**Mean nearest-neighbour distance, shear modulus and transverse speed of sound for a set of crystals that contain nickel**

For each of 7 crystals that contain nickel, mean nearest-neighbour distance, shear modulus and transverse speed of sound are given. These were obtained with vdW-DF-C09, run in SIESTA.

| crystal | mean nearest-neighbour distance (Å) | shear modulus (GPa) | transverse speed of sound (km/s) |
|---|---|---|---|
| YHfNi4 (F-43m) | 2.58 | 75.58 | 2.744 |
| Ni2CN (P4/mmm) | 2.01 | 76.86 | 3.271 |
| Ni3Si (Cu3Au type) | 2.45 | 110.43 | 3.688 |
| NiAuBi2 (P-3m1) | 2.74 | 27.01 | 1.472 |
| ZnNiBi2 (P-3m1) | 2.66 | 33.79 | 1.799 |
| NiRuBi2 (P-3m1) | 2.73 | 42.77 | 1.898 |
| FeNiPd2 (P2/m) | 2.61 | 82.05 | 2.805 |

Where the transverse speed of sound is higher, the shear modulus is usually higher as well. The trend is not followed by Ni2CN and FeNiPd2. The transverse speed of sound of Ni2CN is higher (3.271 km/s, against 2.805 km/s for FeNiPd2), while the shear modulus of Ni2CN, at 76.86 GPa, is lower than the 82.05 GPa of FeNiPd2. A mean transverse speed of sound of 1.723 km/s is found for the 3 crystals that contain bismuth, against 3.127 km/s for the rest. The transverse speed of sound ranges from 1.472 km/s for NiAuBi2 to 3.688 km/s for Ni3Si.